# Computed surface energy, electron affinity, band gap and mean nearest-neighbour distance for films with (11-20) faces

The table lists surface energy, electron affinity, band gap and mean nearest-neighbour distance for 9 films with (11-20) faces, all computed with PBEsol in SIESTA.

| crystal | crystal structure | film | surface energy (J/m²) | electron affinity (eV) | band gap (eV) | mean nearest-neighbour distance (Å) |
|---|---|---|---|---|---|---|
| LiAlO2(11-20) | R-3m | 4.2 Å | 2.59 | 2.85 | 2.402 | 1.871 |
| HgZnTe2(11-20) | P3m1 | 6.8 Å | 0.28 | 3.35 | 1.945 | 2.661 |
| InSb(11-20) | wurtzite | 4.7 Å | 0.38 | 3.53 | 1.396 | 2.798 |
| SrCuSb(11-20) | P6_3/mmc | 8.9 Å | 1.01 | 2.60 | 0.929 | 2.757 |
| ZnCdPF(11-20) | P-6m2 | 8.1 Å | 0.36 | 4.14 | 0.867 | 2.325 |
| Ga2SbAs(11-20) | R3m | 8.3 Å | 0.58 | 3.83 | 0.833 | 2.516 |
| TlSbPBr(11-20) | R3m | 6.0 Å | 0.39 | 3.65 | 0.809 | 2.744 |
| InN(11-20) | wurtzite | 7.2 Å | 1.42 | 4.75 | 0.673 | 2.119 |
| InCuTeS(11-20) | R3m | 8.4 Å | 0.34 | 4.60 | 0.216 | 2.416 |

Where the band gap is larger, the electron affinity is mostly smaller. One exception is HgZnTe2(11-20). Its band gap is larger than that of SrCuSb(11-20) (1.945 eV vs 0.929 eV), but its electron affinity is larger (3.35 eV vs 2.60 eV).

A further case is ZnCdPF(11-20), whose band gap of 0.867 eV is larger than the 0.809 eV of TlSbPBr(11-20), even though its electron affinity of 4.14 eV is larger than the 3.65 eV of TlSbPBr(11-20). The band gap ranges from 0.216 eV for InCuTeS(11-20) to 2.402 eV for LiAlO2(11-20).